**How crystals that contain oxygen compare: Debye temperature, density and volume per atom**

Here are 10 crystals that contain oxygen with their Debye temperature, density and volume per atom. None of these numbers were measured. They come from r2SCAN calculations run in the unnamed plane-wave code.

```
crystal       structure  elastic Debye temperature (K)  density (g/cm³)  volume per atom (Å³)
HfVSn2O8           Immm                          561.1              7.1                 11.67
MgCo2O4          spinel                          634.1              5.2                  9.42
TiZnO3           Pna2_1                          605.3              5.4                  9.98
LaNbSiGeO8        I-4m2                          541.4              5.2                 12.24
ZnCdO2            P-4m2                          281.1              6.3                 13.86
Sc7Ga5Ge6O30         P1                          553.4              4.6                 12.00
SrMnTeO6           P312                          456.5              5.0                 13.45
BaCa3Sb2O          I4mm                          266.0              4.3                 28.57
Mg2SnO4            Pbam                          631.6              4.9                 11.09
NbO2           fluorite                          505.3              6.8                 10.24
```

Crystals with a larger volume per atom mostly have a lower Debye temperature. The rule is not strict, though. The tendency does not hold for HfVSn2O8 and NbO2. With 11.67 Å³ against 10.24 Å³, HfVSn2O8 has the larger volume per atom, but with 561.1 K against 505.3 K, its Debye temperature is higher. MgCo2O4 has the highest Debye temperature in the table, at 634.1 K. BaCa3Sb2O has the lowest, at 266.0 K.